Table of Young's modulus, density, elastic constant C11 and elastic constant C12 for crystals that contain manganese

For each of the 9 crystals that contain manganese below, the Young's modulus, density, elastic constant C11 and elastic constant C12 were calculated with PET-OMat-S, using UPET.

```
crystal             Young's modulus (GPa)  density (g/cm³)  C11 (GPa)  C12 (GPa)
MnCo (CsCl type)                    242.2            8.163      264.1      117.3
MnCo8Ni (P3m1)                      235.7            9.034      281.5       84.6
Ba2HfMnO6 (P4/mmm)                  226.8            7.210      253.7       78.8
MnCoNi3Pt3 (P-4m2)                  214.5           13.873      250.6      151.2
Mn6AlAuC2 (P4/mmm)                  195.1            8.276      266.5       73.1
MnFe4Ni2 (R-3m)                     130.7            8.264      261.0      113.1
MnFeSb (P4/nmm)                      93.5            7.954      146.7       40.2
Na6MnCl8 (Fm-3m)                     30.7            2.177       40.1       11.9
MnAl9CdMo (P-6m2)                    30.6            4.177      124.5       72.4
```

Of the crystals listed, MnCoNi3Pt3 has the highest density (13.873 g/cm³) and Na6MnCl8 the lowest (2.177 g/cm³). On the whole, the density tends to be higher where the elastic constant C12 is higher. Compare MnCo and MnCo8Ni: the elastic constant C12 is higher for MnCo (117.3 GPa as opposed to 84.6 GPa), yet the density of MnCo is lower, at 8.163 g/cm³ against 9.034 g/cm³. Averaged over the 3 crystals that contain nickel, the density is 10.390 g/cm³, compared with 6.326 g/cm³ for the others.